Each of the 13 crystals of three elements in this table has its minimum direct gap and mean nearest-neighbour distance given, calculated with revTPSS in VASP.

| crystal | structure | minimum direct gap (eV) | mean nearest-neighbour distance (Å) |
|---|---|---|---|
| In2AsP | R3m | 0.147 | 2.5852 |
| Sr3SbAs | Pm-3m | 0.330 | 3.1541 |
| SrZrN2 | R-3m | 0.736 | 2.3703 |
| AlInAs2 | Pmn2_1 | 0.825 | 2.4971 |
| SrTiN2 | P4/nmm | 0.839 | 2.0851 |
| LiCoO2 | R-3m | 1.389 | 1.9636 |
| AlInP2 | P3m1 | 1.692 | 2.4176 |
| LaNbO4 | P-4m2 | 2.089 | 2.1655 |
| PbSb2O6 | P-31m | 2.441 | 2.0743 |
| GaAlN2 | P-4m2 | 2.676 | 1.9118 |
| K3NbO8 | I-42m | 2.918 | 1.8619 |
| TaAlO4 | P-4m2 | 3.076 | 1.9152 |
| ZrHf3O8 | P-42m | 4.558 | 2.0663 |

The mean nearest-neighbour distance ranges from 1.8619 Å for K3NbO8 up to 3.1541 Å for Sr3SbAs. Crystals with a larger mean nearest-neighbour distance mostly have a smaller minimum direct gap. Compare ZrHf3O8 and GaAlN2. The mean nearest-neighbour distance of ZrHf3O8 is larger, 2.0663 Å against 1.9118 Å, but its minimum direct gap is larger: 4.558 eV against 2.676 eV. Same mean nearest-neighbour distance within a small margin, 2.0851 Å for SrTiN2 and 2.0663 Å for ZrHf3O8, but a clear gap in minimum direct gap: 0.839 eV and 4.558 eV.